Calculations with rVV10 in VASP 6.6.1 were performed for 9 single layers, and the resulting maximum atomic spin moment and energy above the bulk are collected in the table below.

| crystal | max. spin moment of an atom (μB) | energy above the bulk (J/m²) |
|---|---|---|
| Cr3InCl4O4 | 2.85 | 0.293 |
| MgTiSnTe4 | 0.46 | 0.469 |
| CdNiCl4 | 1.48 | 0.273 |
| MnZnCl4 | 4.44 | 0.259 |
| Cr2SiGeTe6 | 3.03 | 0.376 |
| VPtSnS6 | 1.04 | 0.420 |
| CrSiTe3 | 3.03 | 0.374 |
| Fe2P2Se3S3 | 3.27 | 0.364 |
| FeCl3 | 3.85 | 0.257 |

MnZnCl4 is found to have the largest maximum atomic spin moment in the table (4.44 μB), while MgTiSnTe4 has the smallest (0.46 μB). As a rule, the crystals with the higher energy above the bulk are those with the smaller maximum atomic spin moment. An exception is found in Cr2SiGeTe6 and CdNiCl4: Cr2SiGeTe6 has the higher energy above the bulk of the two (0.376 J/m² against 0.273 J/m²), yet its maximum atomic spin moment is larger than that of CdNiCl4 (3.03 μB against 1.48 μB).